# Computed band gaps for a set of crystals that contain oxygen

We compute the band gaps of 9 crystals that contain oxygen with PBEsol, using GPAW, and collect the results in the table below. All calculations use structures that we first relax with r2SCAN. The mean atomic mass does not come from the calculations but follows directly from the formula.

| crystal | band gap (eV) | mean atomic mass (u) |
|---|---|---|
| TiAlBi2O6 (R3) | 0.0 | 59 |
| ReWMoO9 (P3m1) | 0.0 | 51 |
| FeO (rock salt) | 0.0 | 36 |
| Ta2O5 (Pmmn) | 2.1 | 63 |
| GeO2 (Fd-3m) | 2.7 | 35 |
| CrHO2 (Cmcm) | 0.8 | 21 |
| MnSeO4 (Cmcm) | 0.4 | 33 |
| AlWO4 (Cmmm) | 0.0 | 46 |
| K2WO4 (C2/m) | 4.5 | 47 |

We find no clear trend linking the mean atomic mass to the band gap across these crystals.